For 10 films with (0001) faces, the table reports band gap and surface energy. All entries come from r2SCAN+rVV10 calculations run in the unnamed code.

| crystal | crystal structure | film | band gap (eV) | surface energy (J/m²) |
|---|---|---|---|---|
| Cu3Ge(0001) | P6_3/mmc | 12.5 Å | 0.00 | 1.304 |
| LiNbO3(0001) | R-3 | 14.2 Å | 4.43 | 0.481 |
| MgTiO3(0001) | R-3 | 18.5 Å | 4.03 | 1.401 |
| ScInO3(0001) | R-3 | 18.9 Å | 3.53 | 1.575 |
| MgNiO3(0001) | R-3 | 13.5 Å | 1.16 | 1.204 |
| ZrFe6Ge4(0001) | R-3m | 19.7 Å | 0.00 | 1.791 |
| HfNi3(0001) | R-3m | 6.3 Å | 0.00 | 2.704 |
| Y2O3(0001) | R-3c | 7.6 Å | 3.29 | 1.727 |
| Co3Si(0001) | P6_3/mmc | 5.9 Å | 0.00 | 2.734 |
| Al4CoIr2(0001) | R-3m | 13.3 Å | 0.00 | 1.839 |

At 2.734 J/m², the surface energy of Co3Si(0001) is the highest listed. LiNbO3(0001) sits at the other end with 0.481 J/m². As a rule, though not always, the entries with a higher surface energy show a smaller band gap.

Consider Y2O3(0001) and Cu3Ge(0001). Although the surface energy of Y2O3(0001) is higher (1.727 J/m² against 1.304 J/m²), its band gap is larger: 3.29 eV against 0.00 eV. Averaged over the 5 crystals that contain oxygen, the surface energy is 1.278 J/m². For the rest, it is 2.074 J/m².